# Table of estimated Vickers hardness and density for crystals of space group Pmm2 that contain arsenic

This table lists the estimated Vickers hardness and density of 7 crystals of space group Pmm2 that contain arsenic, calculated with PET-OMat-S in UPET 0.3.1.

```
crystal       estimated Vickers hardness (GPa)  density (g/cm³)
Ga3InSbAs3                                4.51            5.217
Ga2In2As3P                                4.71            5.016
Al2In2SbAsP2                              4.70            4.274
Al3InSbAsP2                               5.17            3.771
Al4SbAs2P                                 5.73            3.497
GaBSbAs                                   6.04            5.449
Al3Ga3Sb4As2                              4.74            4.595
```

- The estimated Vickers hardness ranges from 4.51 GPa for Ga3InSbAs3 up to 6.04 GPa for GaBSbAs.
- There is no clear connection between the estimated Vickers hardness and the density for these crystals.
- On average, the estimated Vickers hardness is 4.77 GPa for the 4 crystals that contain indium and 5.50 GPa for the rest.